# Densities of states near the Fermi level of crystals that contain sulfur

The values in the following table are the densities of states near the Fermi level of 18 crystals that contain sulfur. I obtained them from LDA calculations carried out in GPAW 26.7.0. Before these calculations I relaxed the crystal structures with a different method, PBE. Unlike the other columns, the mean atomic mass comes from the formula and not from any calculation.

```
crystal              mean atomic mass (u)  DOS within 0.2 eV of the Fermi level (states/eV per atom)
Li2Mg3As2S (P4/mmm)                  33.6                                                      0.187
Mg4As2S (P4/mmm)                     39.9                                                      0.409
VS (NiAs type)                       41.5                                                      0.778
MgCu3S4 (P4mm)                       42.9                                                      0.316
Na2Sb2S3O3 (R3)                      43.4                                                      0.158
Co2NiS4 (C2/m)                       43.5                                                      0.628
LaTiSO2 (P4/mmm)                     50.2                                                      0.400
TaVS5 (Pm)                           56.0                                                      0.666
LiGaTeS (P3m1)                       59.1                                                      0.254
TaNbS5 (Pm)                          62.0                                                      0.574
Cu4As2S (P4/mmm)                     62.3                                                      0.531
Zn4As2S (P4/mmm)                     63.3                                                      0.327
FeSbAsS (P4/nmm)                     71.1                                                      0.755
Pb2BiAsS6 (C2/m)                     89.1                                                      0.613
CuPb2S3 (P-6)                        95.7                                                      0.757
Hf3As2S3 (P-62m)                     97.7                                                      0.170
CdPbSeS (P4/mmm)                    107.7                                                      0.164
Hg4As2S (P4/mmm)                    140.6                                                      0.472
```

I find the highest density of states near the Fermi level for VS and the lowest for Na2Sb2S3O3, at 0.778 states/eV per atom and 0.158 states/eV per atom respectively. I find no clear connection between mean atomic mass and density of states near the Fermi level among these crystals. Compare MgCu3S4 and Co2NiS4: similar mean atomic mass, 42.9 u and 43.5 u, but distinctly different density of states near the Fermi level, 0.316 states/eV per atom and 0.628 states/eV per atom. Not all of these crystals need be possible to make, and calculations of this kind cannot settle the question. Some exist only on paper.